**Results for films with (0001) faces that contain oxygen: band gap and electron affinity**

This table contains band gap and electron affinity of 11 films with (0001) faces that contain oxygen. The values come from r2SCAN calculations run in VASP 6.6.1.

| crystal | crystal structure | film | band gap (eV) | electron affinity (eV) |
|---|---|---|---|---|
| MgSiO3(0001) | R-3 | 9.1 Å | 4.558 | 0.65 |
| LaOF(0001) | R-3m | 13.4 Å | 4.508 | 1.31 |
| Sc2O3(0001) | P-3m1 | 5.5 Å | 4.453 | 2.95 |
| SiO2(0001) | P3_221 | 9.1 Å | 4.413 | 4.29 |
| La2O3(0001) | P-3m1 | 6.2 Å | 4.404 | 1.39 |
| Ga2O3(0001) | R-3c | 6.7 Å | 3.686 | 3.58 |
| TiZnO3(0001) | R-3 | 13.8 Å | 3.553 | 3.04 |
| ScInO3(0001) | R-3 | 19.1 Å | 3.502 | 2.88 |
| SnO2(0001) | P3_221 | 6.3 Å | 1.850 | 6.18 |
| In2O3(0001) | R-3c | 12.3 Å | 1.804 | 4.60 |
| Pr2O3(0001) | P-3m1 | 5.9 Å | 0.501 | 3.26 |

SnO2(0001) has the largest electron affinity, at 6.18 eV. MgSiO3(0001) has the smallest, at 0.65 eV. Crystals with a larger band gap tend to have a smaller electron affinity.

SiO2(0001) and ScInO3(0001) do not follow this tendency. SiO2(0001) has the larger band gap (4.413 eV against 3.502 eV), but its electron affinity is larger (4.29 eV against 2.88 eV). With almost equal band gap values, 4.413 eV for SiO2(0001) and 4.404 eV for La2O3(0001), the two differ clearly in electron affinity: 4.29 eV against 1.39 eV.